**Point defects in crystals that contain zinc: calculated outward shift of the neighbours and maximum shift of a host atom**

For 7 point defects in crystals that contain zinc, the outward shift of the neighbours and maximum shift of a host atom given in the table were obtained from SevenNet-0+D3(BJ) calculations performed with SevenNet 0.13.0.

| crystal | crystal structure | defect | mean outward shift of neighbours (Å) | max. shift of a host atom (Å) |
|---|---|---|---|---|
| MgZn4Se4S | R3m | Se vacancy (site 3 of 4), cell of 29 atoms | -0.324 | 0.641 |
| MgZnO2 | P3m1 | O vacancy (next to 3 Mg and 1 Zn), cell of 35 atoms | -0.117 | 0.372 |
| MgZnSeS | P3m1 | Mg vacancy (next to 1 S and 3 Se), cell of 47 atoms | -0.254 | 0.320 |
| ZnF2 | Pbcn | F vacancy, cell of 23 atoms | 0.098 | 0.163 |
| ZnCdSeS | R3m | Cd-on-Zn antisite, cell of 28 atoms | 0.159 | 0.159 |
| Zn5Te3Se2 | R3m | Te-on-Se antisite (site 1 of 2), cell of 30 atoms | 0.124 | 0.129 |
| Mg3ZnO4 | Pm-3m | Mg vacancy, cell of 31 atoms | 0.110 | 0.115 |

In general, a larger outward shift of the neighbours goes along with a smaller maximum shift of a host atom in this set. This trend does not hold for every pair, however. Of the Cd-on-Zn antisite in ZnCdSeS and the Mg vacancy in Mg3ZnO4, the Cd-on-Zn antisite in ZnCdSeS has the larger outward shift of the neighbours (0.159 Å against 0.110 Å), yet its maximum shift of a host atom (0.159 Å) is larger than that of the Mg vacancy in Mg3ZnO4 (0.115 Å).